## Table of calculated lattice parameter a, density and density of states near the Fermi level: crystals of space group Fm-3m that contain sulfur

For 17 crystals of space group Fm-3m that contain sulfur, the lattice parameter a, density and density of states near the Fermi level were calculated with PBEsol using VASP, and the results are given in the table.

```
crystal     a (Å)  density (g/cm³)  DOS within 0.2 eV of the Fermi level (states/eV per atom)
Ba2ZnWS6   9.5764             5.42                                                      0.229
La2TiMnS6  9.1852             4.91                                                      0.428
ScPb2PS6   9.3564             5.54                                                      0.456
Sr2FeSO6   7.5635             5.51                                                      0.438
AlPb2PS6   9.2188             5.64                                                      0.584
La2TiCoS6  9.1031             5.08                                                      0.274
ScPb2BiS6  9.9985             5.72                                                      0.623
Ba2NiWS6   9.3776             5.71                                                      0.396
ScPb2AsS6  9.5757             5.50                                                      0.547
Sr2NiMoS6  9.2694             4.36                                                      0.759
ScPb2SbS6  9.7771             5.50                                                      0.352
Mg3WS6     9.4410             3.54                                                      0.525
LaNi2PbS6  8.9849             6.01                                                      0.664
La2TiVS6   9.2251             4.81                                                      0.456
LaYTi2S6   9.2621             4.31                                                      0.418
BaLaNi2S6  9.0501             5.25                                                      0.683
La2AlFeS6  9.1104             4.86                                                      0.532
```

For the crystals considered here, density of states near the Fermi level and lattice parameter a vary largely independently of each other. In the sequence ScPb2PS6 9.3564 Å, ScPb2AsS6 9.5757 Å, ScPb2SbS6 9.7771 Å, ScPb2BiS6 9.9985 Å, only one element changes, moving down its group, and the lattice parameter a increases throughout.